### Results for crystals that contain calcium: mean nearest-neighbour distance and density

This page collects calculated mean nearest-neighbour distance and density for 7 crystals that contain calcium. The calculations used PET-OMat-S as implemented in UPET 0.3.1.

```
crystal      structure  mean nearest-neighbour distance (Å)  density (g/cm³)
CaMg3Se4            Cm                                 2.62            3.067
CaTe         CsCl type                                 3.40            4.600
Ca2SiO4         I4/mmm                                 1.96            3.747
KCaI3           P4/mbm                                 3.25            3.410
CaAlCuAs2         Pmmm                                 2.64            3.567
CaCu3Pt4O12       Im-3                                 2.00            9.112
Ca2Cr2O5          Pbam                                 2.04            3.975
```

- CaCu3Pt4O12 has the highest density, at 9.112 g/cm³. CaMg3Se4 has the lowest, at 3.067 g/cm³.
- In this set, the mean nearest-neighbour distance does not follow the density in any clear way.
- Averaged over the 3 crystals that contain oxygen, the density is 5.611 g/cm³. For the rest it is 3.661 g/cm³.